**Minimum direct gap and effective electron mass for a set of crystals that contain lead**

The table lists the minimum direct gap and effective electron mass of 9 crystals that contain lead, calculated with GLLB-SC in GPAW. Geometries were taken from a preceding PBEsol relaxation.

| crystal | minimum direct gap (eV) | electron mass (mₑ) |
|---|---|---|
| Ca2PbF6 (P-3m1) | 7.8 | 1.154 |
| TlPbBrCl2 (Pmma) | 3.9 | 0.541 |
| MgPbSe2 (P3m1) | 2.6 | 0.468 |
| CdPbSe2 (P3m1) | 2.6 | 0.390 |
| ZnPbSe2 (P3m1) | 2.1 | 0.392 |
| ZnPb2Se3 (P3m1) | 2.1 | 0.521 |
| Pb6Te3Se2S (P3m1) | 1.6 | 0.377 |
| MgPb2TeSe2 (Imm2) | 1.6 | 0.221 |
| HgPbSe2 (P3m1) | 1.2 | 0.172 |

Among the listed crystals, effective electron mass is largest for Ca2PbF6 (1.154 mₑ) and smallest for HgPbSe2 (0.172 mₑ). In most cases the effective electron mass is larger where the minimum direct gap is larger. Compared with ZnPb2Se3, CdPbSe2 has a larger minimum direct gap (2.6 eV against 2.1 eV), while its effective electron mass is smaller (0.390 mₑ against 0.521 mₑ). The effective electron mass decreases steadily in the series ZnPbSe2 0.392 mₑ, CdPbSe2 0.390 mₑ, HgPbSe2 0.172 mₑ.